Calculated work function, surface energy and density of states near the Fermi level for films with (110) faces

This data set lists the work function, surface energy and density of states near the Fermi level of 16 films with (110) faces, all calculated with PBEsol in VASP.

```
crystal         crystal structure    film  work function (eV)  surface energy (J/m²)  DOS within 0.2 eV of the Fermi level (states/eV per atom)
Hf5C2N3(110)               I4/mmm   6.8 Å               2.736                  1.803                                                      0.232
NiSiGe(110)          half-Heusler   7.8 Å               4.732                  1.095                                                      0.283
ZrTi3N4(110)               P4/mmm   6.5 Å               2.729                  1.383                                                      0.371
GdC2(110)                  I4/mmm   5.2 Å               2.643                  0.774                                                      0.374
Cr3Te4(110)                  C2/m   7.5 Å               4.685                  0.646                                                      0.378
Li3Au(110)                  Fm-3m  11.0 Å               3.305                  0.724                                                      0.397
ZrHf2CN2(110)                I4mm   4.5 Å               2.627                  1.891                                                      0.410
HfC(110)                rock salt   4.9 Å               3.720                  4.017                                                      0.493
TiVCN(110)                 P4/mmm   8.3 Å               3.693                  1.520                                                      0.567
ZnAlIr4B4(110)               C2/m   8.5 Å               4.900                  2.663                                                      0.577
RuO2(110)                    Pa-3   5.1 Å               4.870                  1.962                                                      0.623
TaAlNiRu(110)                P4mm   8.4 Å               4.507                  2.155                                                      0.738
TiRuO4(110)                I4_1md   6.9 Å               6.319                  1.400                                                      0.772
Mn2AlCu(110)                 Pmmm   4.3 Å               4.662                  1.883                                                      0.906
VNi2(110)                    Immm   6.1 Å               4.953                  2.550                                                      0.970
CuAgO4(110)                  Imma   4.1 Å               7.447                  0.226                                                      0.990
```

The density of states near the Fermi level and the work function tend to go together in this table: a higher density of states near the Fermi level usually comes with a larger work function. ZrHf2CN2(110) and NiSiGe(110) go against this tendency. The density of states near the Fermi level of ZrHf2CN2(110) (0.410 states/eV per atom) is higher than that of NiSiGe(110) (0.283 states/eV per atom), yet its work function (2.627 eV) is smaller than the work function of NiSiGe(110) (4.732 eV). With a density of states near the Fermi level of 0.371 states/eV per atom for ZrTi3N4(110) and 0.378 states/eV per atom for Cr3Te4(110), the two are close in this respect. Their work function, however, differs clearly, at 2.729 eV against 4.685 eV. If the table is split into the 3 crystals that contain oxygen and the rest, the mean density of states near the Fermi level is 0.795 states/eV per atom for the first group and 0.515 states/eV per atom for the second. Of all crystals in the table, CuAgO4(110) has the highest density of states near the Fermi level (0.990 states/eV per atom) and Hf5C2N3(110) the lowest (0.232 states/eV per atom).